### Films with (11-20) faces, calculated electron affinity and band gap

Below are electron affinity and band gap for 9 films with (11-20) faces. These are calculated values, obtained with optB88-vdW in CP2K 2026.2.

| crystal | crystal structure | film | electron affinity (eV) | band gap (eV) |
|---|---|---|---|---|
| AlInSbN(11-20) | P3m1 | 3.9 Å | 3.80 | 1.38 |
| Li2ClF(11-20) | P3m1 | 10.7 Å | 2.00 | 5.44 |
| AlGaAsN(11-20) | P3m1 | 5.4 Å | 4.92 | 0.42 |
| Y6Sc3Al3S4O14(11-20) | – | 8 Å, S at the surface | 4.50 | 2.96 |
| ZnCdTeSe(11-20) | R3m | 6.4 Å | 4.08 | 1.46 |
| InAlSb2(11-20) | P3m1 | 6.7 Å | 4.43 | 0.60 |
| CdTe(11-20) | wurtzite | 13.8 Å | 4.22 | 1.25 |
| ZnSiN2(11-20) | P3m1 | 7.6 Å | 4.40 | 1.03 |
| Y2ScAlO6(11-20) | – | 8 Å, O at the surface | 2.80 | 3.65 |

AlGaAsN(11-20) and Li2ClF(11-20) mark the two ends of the electron affinity range. The value is 4.92 eV for AlGaAsN(11-20) and 2.00 eV for Li2ClF(11-20). Crystals with a larger electron affinity mostly have a smaller band gap. Y6Sc3Al3S4O14(11-20) and CdTe(11-20) go against this tendency. Y6Sc3Al3S4O14(11-20) has the larger electron affinity of the two (4.50 eV against 4.22 eV). Yet its band gap is larger: 2.96 eV against 1.25 eV.